For 7 crystals of space group R-3 we collect here the band gap and maximum atomic spin moment, obtained from calculations with HSE06 in VASP. Before these calculations, all structures were relaxed with PBEsol. The mean atomic mass is not a result of the calculations. It follows directly from the chemical formula.

| crystal | mean atomic mass (u) | band gap (eV) | max. spin moment of an atom (μB) |
|---|---|---|---|
| Ti3VS6 | 38.69 | 0.00 | 2.11 |
| NiF3 | 28.92 | 0.85 | 1.53 |
| NaLa2FeO6 | 45.26 | 2.55 | 2.81 |
| La2CrFeO6 | 48.17 | 2.64 | 4.17 |
| La2MnZnO6 | 49.41 | 3.27 | 2.91 |
| La2MnCdO6 | 54.12 | 3.38 | 2.94 |
| MnGeO3 | 35.11 | 3.44 | 4.55 |

There is a general tendency for the maximum atomic spin moment to be larger where the band gap is larger. The tendency breaks down for NiF3 and Ti3VS6: NiF3 has the larger band gap of the two (0.85 eV against 0.00 eV), yet its maximum atomic spin moment (1.53 μB) is smaller than that of Ti3VS6 (2.11 μB).

Not every crystal considered here need be one that can be made. Some exist only on paper, and calculations of this kind cannot settle the question.